Lattice parameter a and band gap of crystals of space group P6_3/mmc that contain gallium

Here we have 6 crystals of space group P6_3/mmc that contain gallium, and the table gives their lattice parameter a and band gap as we calculate them with vdW-DF-C09 in SIESTA 5.4.2. We work out the mean atomic mass from the formula, so it isn't a result of the calculations.

<table>
<tr><th>crystal</th><th>mean atomic mass (u)</th><th>a (Å)</th><th>band gap (eV)</th></tr>
<tr><td>GaSe</td><td>74.35</td><td>3.78</td><td>0.8</td></tr>
<tr><td>GaS</td><td>50.89</td><td>3.60</td><td>1.5</td></tr>
<tr><td>Ti2Ga</td><td>55.15</td><td>4.50</td><td>0.0</td></tr>
<tr><td>SrGaSn</td><td>92.02</td><td>4.59</td><td>0.0</td></tr>
<tr><td>LaGaAu</td><td>135.20</td><td>4.63</td><td>0.0</td></tr>
<tr><td>LiGaO2</td><td>27.17</td><td>3.01</td><td>2.6</td></tr>
</table>

When the lattice parameter a goes up, the mean atomic mass mostly goes up with it. One exception shows up with Ti2Ga and GaSe: Ti2Ga has the larger lattice parameter a (4.50 Å against 3.78 Å), and still its mean atomic mass is lower, 55.15 u against 74.35 u. LaGaAu has the largest lattice parameter a in the table, 4.63 Å, and LiGaO2 has the smallest, 3.01 Å.